This table gives the bulk modulus, linear thermal expansion coefficient at 300 K, formation energy and density of 8 crystals of two elements. The values come from PBEsol calculations run in VASP 6.6.1.

```
crystal,structure,bulk modulus (GPa),linear thermal expansion at 300 K (×10⁻⁶/K),formation energy (eV/atom),density (g/cm³)
Ge2C,I4_1/amd,118.33,4.1,0.59,5.8
SiGe,P-6m2,81.30,3.8,0.02,3.9
TiW2,I4/mmm,229.26,5.7,-0.06,14.7
Mg2Cd,Cmcm,45.87,25.1,-0.09,4.3
NiSb,NiAs type,129.76,12.0,-0.32,8.9
PdAs2,Pa-3,129.34,9.0,-0.36,7.9
PdSb,NiAs type,122.95,11.5,-0.46,9.4
Li3Sb,P6_3/mmc,29.87,17.9,-0.64,3.1
```

Among these crystals, the linear thermal expansion coefficient at 300 K is largest for Mg2Cd (25.1 ×10⁻⁶/K). It is smallest for SiGe (3.8 ×10⁻⁶/K). Crystals with a larger linear thermal expansion coefficient at 300 K mostly have a lower formation energy. This is a tendency, and exceptions occur. Mg2Cd and PdSb go against this tendency. Mg2Cd has the larger linear thermal expansion coefficient at 300 K of the two (25.1 ×10⁻⁶/K against 11.5 ×10⁻⁶/K). Yet its formation energy is higher (−0.09 eV/atom against −0.46 eV/atom).